Calculated band gap, effective electron mass and mean nearest-neighbour distance of crystals that contain selenium

This table gives the band gap, effective electron mass and mean nearest-neighbour distance for 9 crystals that contain selenium. The values come from calculations with PBE+D3(BJ), done in CP2K 2026.2.

| crystal | structure | band gap (eV) | electron mass (mₑ) | mean nearest-neighbour distance (Å) |
|---|---|---|---|---|
| CdSe | wurtzite | 0.594 | 0.061 | 2.6605 |
| Cd6Te3Se2S | Cm | 0.480 | 0.062 | 2.6705 |
| HgPbSe2 | P3m1 | 0.499 | 0.141 | 2.7492 |
| Bi4Sb4TeSe5S6 | Pm | 0.329 | 0.184 | 2.8101 |
| Cd2PbSe3 | I-4m2 | 0.946 | 0.249 | 2.7231 |
| Ge2Se3S | Cm | 0.737 | 0.489 | 2.3293 |
| GeSeS | Ima2 | 0.987 | 0.512 | 2.3029 |
| Ge2SeS3 | Cm | 1.185 | 0.564 | 2.2750 |
| Li3PSe4 | I-42m | 1.716 | 0.955 | 2.3402 |

The mean nearest-neighbour distance ranges from 2.2750 Å for Ge2SeS3 to 2.8101 Å for Bi4Sb4TeSe5S6. The table shows an inverse link. A larger mean nearest-neighbour distance mostly comes with a smaller band gap. The tendency fails for Cd2PbSe3 and CdSe. Of the two, Cd2PbSe3 has the larger mean nearest-neighbour distance, with 2.7231 Å against 2.6605 Å. But the band gap of Cd2PbSe3 is larger: 0.946 eV against 0.594 eV. The tendency also fails for Li3PSe4 and GeSeS. Of the two, Li3PSe4 has the larger mean nearest-neighbour distance, 2.3402 Å against 2.3029 Å. Even so, its band gap of 1.716 eV is larger than the value of 0.987 eV for GeSeS.

Band gaps calculated with PBE+D3(BJ) are usually smaller than measured ones.